The following table gives calculated values of maximum gap near the Fermi level and maximum atomic spin moment for 16 point defects in crystals that contain oxygen. All values were obtained with PBE in GPAW.

```
crystal    crystal structure                                            defect  max. gap near the Fermi level (eV)  max. spin moment of an atom (μB)
SnO2                       –                                   14.3% In, sheet                                 2.6                             0.082
HfSiO4                P6_3mc                                          16.7% In                                 4.3                             0.089
Na5ReO6                 C2/m        Na vacancy (site 3 of 3), cell of 35 atoms                                 2.2                             0.116
MgZnO2                  P3m1        Zn vacancy (site 2 of 3), cell of 35 atoms                                 1.7                             0.239
ZrO2                P4_2/mnm                  N interstitial, cell of 25 atoms                                 1.3                             0.242
ScInCdO4                Imma                      Cd vacancy, cell of 27 atoms                                 1.6                             0.274
LaYO3                   P3m1  25% Ti, −1.2% biaxial strain in the (0001) plane                                 2.8                             0.321
Ba2ZrSnO6             P4/mmm                  F interstitial, cell of 31 atoms                                 1.3                             0.327
HfO2                    Pbca                      Hf vacancy, cell of 23 atoms                                 3.6                             0.401
MgSiO3                  C2/m                        Ag-doped, cell of 30 atoms                                 2.4                             0.403
YTaO4                   C2/c                        Hf-doped, cell of 24 atoms                                 3.5                             0.452
SiO2                  C222_1                      Si vacancy, cell of 35 atoms                                 4.5                             0.552
Ti3VO8                    Pm                         N-doped, cell of 24 atoms                                 1.9                             0.789
LuVO4                 I4_1/a                  H interstitial, cell of 25 atoms                                 2.3                             0.850
NbVO5                     Cm                  V interstitial, cell of 29 atoms                                 1.5                             1.226
InFeO3                   R32                        Co-doped, cell of 40 atoms                                 0.3                             3.796
```

The maximum gap near the Fermi level ranges from 0.3 eV for Co-doped InFeO3 to 4.5 eV for the Si vacancy in SiO2. In these data, knowledge of the maximum gap near the Fermi level gives little indication of the maximum atomic spin moment. The 3 crystals that contain silicon have a mean maximum gap near the Fermi level of 3.7 eV, compared with 2.0 eV for the remainder.